This table gives 15 point defects in crystals that contain hafnium with their density of states near the Fermi level, outward shift of the neighbours, defect formation energy and maximum shift of a host atom, calculated in VASP 6.6.1 with r2SCAN.

| crystal | crystal structure | defect | DOS within 0.4 eV of the Fermi level (states/eV per atom) | mean outward shift of neighbours (Å) | defect formation energy (eV) | max. shift of a host atom (Å) |
|---|---|---|---|---|---|---|
| Hf2TaC3 | Immm | C vacancy (site 1 of 2), cell of 29 atoms | 0.208 | 0.08 | 1.46 | 0.10 |
| Hf3TiC4 | Pmmm | Hf vacancy (site 2 of 2), cell of 31 atoms | 0.230 | 0.08 | 9.62 | 0.10 |
| Zr2HfCN2 | P3m1 | C vacancy, cell of 23 atoms | 0.285 | 0.06 | 2.23 | 0.06 |
| ZrHfTiN3 | P3m1 | Zr-on-Ti antisite, cell of 24 atoms | 0.329 | 0.05 | 0.06 | 0.06 |
| HfMoN2 | P-6 | Mo vacancy (3-fold site), cell of 35 atoms | 0.268 | 0.05 | 3.89 | 0.07 |
| HfTi2TaSi8 | Pm | Hf-on-Ti antisite (site 2 of 2), cell of 24 atoms | 0.327 | 0.04 | 0.08 | 0.06 |
| HfAu2 | I4/mmm | Au-on-Hf antisite, cell of 27 atoms | 0.289 | 0.03 | 2.24 | 0.06 |
| HfWC | P3m1 | C vacancy, cell of 26 atoms | 0.415 | 0.03 | 2.95 | 0.07 |
| HfTa2C3 | I4/mmm | Hf-on-Ta antisite, cell of 30 atoms | 0.263 | 0.03 | -1.08 | 0.03 |
| Hf2Cu | I4/mmm | Hf-on-Cu antisite, cell of 27 atoms | 0.765 | 0.03 | 2.27 | 0.08 |
| HfTi2N3 | P-3m1 | Hf-on-Ti antisite, cell of 24 atoms | 0.349 | 0.03 | 0.03 | 0.05 |
| Zr2HfTiN4 | P4/mmm | Hf-on-Ti antisite, cell of 32 atoms | 0.336 | -0.01 | -0.34 | 0.03 |
| Ba3Sc2HfO9 | P-3m1 | Hf-on-Sc antisite, cell of 30 atoms | 0.705 | -0.03 | -3.43 | 0.04 |
| Hf2Al3 | Fdd2 | Al vacancy (11-fold site), cell of 29 atoms | 0.538 | -0.04 | 1.74 | 0.26 |
| HfIr3 | Cu3Au type | Hf vacancy, cell of 31 atoms | 0.831 | -0.08 | 6.65 | 0.08 |

For the 5 crystals that contain carbon, mean outward shift of the neighbours is 0.06 Å. For all others it is 0.01 Å. Crystals with a larger outward shift of the neighbours mostly have a lower density of states near the Fermi level, with some exceptions. One exception: the outward shift of the neighbours of the Zr-on-Ti antisite in ZrHfTiN3 is larger than that of the Hf-on-Ta antisite in HfTa2C3, 0.05 Å against 0.03 Å, yet its density of states near the Fermi level, 0.329 states/eV per atom, is higher than 0.263 states/eV per atom. The defects are neutral. Their energies are for atoms exchanged with the pure elements.